**Crystals that contain germanium compared by formation energy, volume per atom and minimum direct gap**

For 8 crystals that contain germanium we tabulate the formation energy, volume per atom and minimum direct gap. These are computed results, obtained with PBEsol using GPAW.

```
crystal,formation energy (eV/atom),volume per atom (Å³),minimum direct gap (eV)
Ge2SiN4 (Imma),-0.46,9.448,2.3
Si4Ge5Sn (I-4),0.04,22.623,1.1
Si3GeC2 (C2),0.12,13.258,0.4
TiGe2SnO6 (Fm-3m),-1.56,12.061,1.8
Hf2GeO6 (C222),-2.64,22.108,4.6
Si9Ge (I-4),0.00,20.376,1.1
TiGeO3 (R-3),-2.32,13.994,1.4
Ge5PbC6 (P3m1),0.63,12.928,1.1
```

The largest minimum direct gap in the table belongs to Hf2GeO6, at 4.6 eV, and the smallest to Si3GeC2, at 0.4 eV. As a general trend, a crystal with a higher formation energy tends to have a smaller minimum direct gap. The trend does not hold for Ge2SiN4 and TiGeO3. Although the formation energy of Ge2SiN4 is higher (-0.46 eV/atom against -2.32 eV/atom), its minimum direct gap of 2.3 eV is larger than the 1.4 eV of TiGeO3. Of the crystals in the table, 3 contain oxygen. Their minimum direct gap averages 2.6 eV, against 1.2 eV for the others.